For 11 point defects in crystals that contain selenium we calculated the maximum gap near the Fermi level and distance to the site's neighbours with PBEsol, running VASP 6.6.1, and the results are summarised below.

| crystal | crystal structure | defect | max. gap near the Fermi level (eV) | mean distance to neighbours (Å) |
|---|---|---|---|---|
| K2CdSe2O6 | R-3m | Al-doped, cell of 44 atoms | 3.45 | 1.6956 |
| Be3CdSeS3 | P3m1 | As-doped, cell of 32 atoms | 1.07 | 2.1915 |
| VCu3Se4 | P-43m | 6.25% As | 0.67 | 2.3612 |
| As2Se3 | – | 12.5% Si, sheet | 0.68 | 2.4882 |
| WSeS | – | 25% As, sheet | 1.47 | 2.5638 |
| Mo3SeS5 | – | 5% Br, sheet | 1.55 | 2.6189 |
| Zn2TeSe | P-4m2 | Bi-doped, cell of 32 atoms | 0.49 | 2.6230 |
| GaIn3Se4 | – | 8.33% Sn, sheet | 1.40 | 2.7108 |
| Sb4Te3Se3 | – | 25% Sn, sheet | 0.44 | 2.9159 |
| BiSbTe2Se | – | Cd-doped, sheet, cell of 20 atoms | 0.65 | 2.9440 |
| PbSe | I4/mmm | 25% Au, +1% biaxial strain in the (001) plane | 0.21 | 2.9568 |

Crystals with a larger maximum gap near the Fermi level tend to have a smaller distance to the site's neighbours. The tendency does not hold for Mo3SeS5 with 5% Br against As-doped Be3CdSeS3: the maximum gap near the Fermi level is larger for Mo3SeS5 with 5% Br (1.55 eV against 1.07 eV), whereas its distance to the site's neighbours is larger (2.6189 Å against 2.1915 Å). Likewise, GaIn3Se4 with 8.33% Sn has a larger maximum gap near the Fermi level than VCu3Se4 with 6.25% As (1.40 eV and 0.67 eV respectively), although the distance to the site's neighbours of GaIn3Se4 with 8.33% Sn, 2.7108 Å, is larger than that of VCu3Se4 with 6.25% As, 2.3612 Å.